Listed here are 10 point defects in crystals that contain rhodium together with their density of states near the Fermi level, outward shift of the neighbours and maximum shift of a host atom, which were obtained from PBE calculations in the unnamed code.

```
crystal     crystal structure                                     defect  DOS within 0.4 eV of the Fermi level (states/eV per atom)  mean outward shift of neighbours (Å)  max. shift of a host atom (Å)
Pd2Rh               CdI2 type        Rh-on-Pd antisite, cell of 27 atoms                                                      1.768                                   0.0                           0.03
PtRh                   P4/mmm        Pt-on-Rh antisite, cell of 32 atoms                                                      1.644                                   0.0                           0.02
CoRh                  WC type        Rh-on-Co antisite, cell of 36 atoms                                                      1.233                                   0.0                           0.03
CaRh2             cubic Laves               Rh vacancy, cell of 23 atoms                                                      0.965                                   0.0                           0.08
RhRu3                   P-6m2        Ru-on-Rh antisite, cell of 36 atoms                                                      0.920                                   0.0                           0.01
RhIr3O8                  P2/m  O vacancy (site 2 of 4), cell of 23 atoms                                                      0.538                                  -0.1                           0.09
LaRh3B2                P6/mmm         Rh-on-B antisite, cell of 36 atoms                                                      0.437                                   0.3                           0.41
LaLuRh6B4              P6/mmm  B vacancy (site 2 of 2), cell of 35 atoms                                                      0.402                                   0.1                           0.13
Li2Ga4PtRh               R-3m               Li vacancy, cell of 31 atoms                                                      0.355                                  -0.1                           0.16
LiRh2Si2               P4/mbm        Li-on-Si antisite, cell of 30 atoms                                                      0.253                                   0.0                           0.20
```

- There is a general tendency for the density of states near the Fermi level to be lower where the maximum shift of a host atom is larger.
- An exception is the Rh-on-Pd antisite in Pd2Rh: its maximum shift of a host atom (0.03 Å) is larger than that of the Ru-on-Rh antisite in RhRu3 (0.01 Å), yet its density of states near the Fermi level, 1.768 states/eV per atom, is higher than that of the Ru-on-Rh antisite in RhRu3 (0.920 states/eV per atom).
- Across the table, the maximum shift of a host atom ranges from 0.01 Å for the Ru-on-Rh antisite in RhRu3 to 0.41 Å for the Rh-on-B antisite in LaRh3B2.